## Density, lattice parameter a and formation energy of crystals of space group P2/m that contain sulfur

This entry collects calculated values of the density, lattice parameter a and formation energy for 16 crystals of space group P2/m that contain sulfur. All calculations were carried out in UPET 0.3.1 at the PET-MAD-S 1.6+D3(BJ) level.

\begin{tabular}{lrrr}
\hline
crystal & density (g/cm³) & a (Å) & formation energy (eV/atom) \\
\hline
HfPtS4 & 6.76 & 5.702 & -1.1192 \\
BiSbTeSeS & 6.55 & 7.150 & -0.2852 \\
Mo2Se3S & 6.37 & 5.657 & -0.8299 \\
BiSbTeS2 & 6.26 & 7.097 & -0.2821 \\
ScAg2BiS4 & 6.04 & 6.644 & -0.9324 \\
Sb2TeSeS & 5.75 & 7.065 & -0.1989 \\
ZrPtS4 & 5.53 & 5.738 & -1.1094 \\
Mo2SeS3 & 5.50 & 5.536 & -0.9909 \\
ZrHf3S8 & 5.45 & 8.613 & -1.8998 \\
ScAg2SbS4 & 5.30 & 6.619 & -0.8772 \\
HfSnS4 & 5.18 & 5.908 & -1.2149 \\
ScAg2AsS4 & 5.08 & 6.506 & -0.8243 \\
ZrHfS4 & 4.88 & 5.828 & -1.8994 \\
ZrHf3Sn4S16 & 4.86 & 7.304 & -1.2136 \\
GeSnS4 & 4.15 & 5.881 & -0.4634 \\
ZrSnS4 & 4.07 & 5.892 & -1.2118 \\
\hline
\end{tabular}

With 8.613 Å, ZrHf3S8 shows the largest lattice parameter a of the set, while Mo2SeS3, with 5.536 Å, shows the smallest. Within this table, the formation energy and the lattice parameter a show no clear relation to each other. A similar formation energy does not imply a similar lattice parameter a: HfSnS4 and ZrHf3Sn4S16, at -1.2149 eV/atom and -1.2136 eV/atom, have lattice parameter a values of 5.908 Å and 7.304 Å.